### The effective electron mass and minimum direct gap of crystals that contain bismuth

We calculated the effective electron mass and minimum direct gap of 6 crystals that contain bismuth. The calculations used PBE and were run in FLEUR. All structures come from an earlier relaxation with r2SCAN. The mean atomic mass comes from the formula, not from the calculations.

| crystal | structure | electron mass (mₑ) | minimum direct gap (eV) | mean atomic mass (u) |
|---|---|---|---|---|
| NaBiSe2 | R-3m | 0.17 | 1.266 | 97 |
| TlBiS2 | R-3m | 0.17 | 0.485 | 119 |
| Li6BiSb | R-3m | 0.34 | 1.180 | 47 |
| AlBiO3 | cubic perovskite | 0.20 | 2.003 | 57 |
| La2AlBiO6 | C2/m | 1.19 | 3.013 | 61 |
| Y3BiSe2O4 | Amm2 | 0.93 | 2.102 | 70 |

Crystals with a larger minimum direct gap mostly have a larger effective electron mass as well. NaBiSe2 and Li6BiSb go against this. NaBiSe2 has a larger minimum direct gap (1.266 eV against 1.180 eV), yet its effective electron mass is smaller (0.17 mₑ against 0.34 mₑ). The mean effective electron mass is 0.77 mₑ for the 3 crystals that contain oxygen, and 0.23 mₑ for the others.